# Calculated density, lattice parameter a and band gap in crystals of space group R-3m that contain tellurium

Calculated density, lattice parameter a and band gap are given here for 8 crystals of space group R-3m that contain tellurium. The method is r2SCAN+rVV10, and the program is VASP 6.6.1. Mean atomic masses come from the chemical formula alone.

<table>
<tr><th>crystal</th><th>density (g/cm³)</th><th>a (Å)</th><th>band gap (eV)</th><th>mean atomic mass (u)</th></tr>
<tr><td>Bi2Te3</td><td>7.574</td><td>4.40</td><td>0.68</td><td>160.2</td></tr>
<tr><td>Sc2GeTe2Se2</td><td>4.729</td><td>3.84</td><td>0.00</td><td>82.2</td></tr>
<tr><td>GeTe</td><td>5.845</td><td>4.02</td><td>0.00</td><td>100.1</td></tr>
<tr><td>ZnTe</td><td>5.730</td><td>4.28</td><td>1.23</td><td>96.5</td></tr>
<tr><td>LiYTe2</td><td>5.112</td><td>4.33</td><td>1.26</td><td>87.8</td></tr>
<tr><td>GaPbTe</td><td>7.011</td><td>3.95</td><td>0.00</td><td>134.8</td></tr>
<tr><td>GaInTe2</td><td>6.682</td><td>4.26</td><td>0.00</td><td>109.9</td></tr>
<tr><td>PbBi2Te4</td><td>7.710</td><td>4.45</td><td>0.83</td><td>162.2</td></tr>
</table>

At 4.45 Å, PbBi2Te4 has the largest lattice parameter a in the table. At the other end stands Sc2GeTe2Se2, with 3.84 Å. The band gap and the lattice parameter a tend to rise together in this table. One exception is ZnTe. Its band gap of 1.23 eV exceeds the 0.68 eV of Bi2Te3. Its lattice parameter a, 4.28 Å, is nevertheless smaller than the 4.40 Å of Bi2Te3. LiYTe2 and PbBi2Te4 likewise run against the tendency. The band gap of LiYTe2, 1.26 eV, is larger than that of PbBi2Te4, 0.83 eV. The lattice parameter a of LiYTe2, 4.33 Å, is still smaller than that of PbBi2Te4, 4.45 Å.